## Table of elastic constant C44, volume per atom, formation energy and Debye temperature for crystals that contain cobalt

Here are the elastic constant C44, volume per atom, formation energy and Debye temperature of 11 crystals that contain cobalt, as obtained from r2SCAN calculations with the unnamed plane-wave code.

```
crystal              C44 (GPa)  volume per atom (Å³)  formation energy (eV/atom)  elastic Debye temperature (K)
AlCo2Mo (P4/mmm)        185.15                  11.9                      -0.195                            613
Al4GaCo5 (P4/mmm)       155.39                  11.3                      -0.472                            636
FeCo2Ge (Heusler)       136.03                  11.6                      -0.222                            500
TiTaCo6 (P-6m2)         115.03                  11.4                      -0.064                            510
V2Co (I4/mcm)            73.61                  12.4                      -0.031                            436
FeCo2Pb (Heusler)        72.51                  14.0                       0.275                            315
Nb6CoRh (Pm-3)           68.42                  16.6                      -0.157                            414
ThCo2 (cubic Laves)      43.84                  15.4                       0.001                            234
Ti3Co4Cu (R-3m)          41.58                  12.2                      -0.239                            362
CaCoNiSn2 (I-4m2)        16.43                  20.4                      -0.258                            241
LiSc2Co (Heusler)        16.31                  16.5                      -0.084                            332
```

ThCo2 sits at the low end with a Debye temperature of 234 K, and Al4GaCo5 at the high end with 636 K. There is a tendency for the Debye temperature to be higher where the elastic constant C44 is higher. ThCo2 and LiSc2Co go against this: the elastic constant C44 of ThCo2 is higher (43.84 GPa against 16.31 GPa), yet its Debye temperature is lower (234 K against 332 K).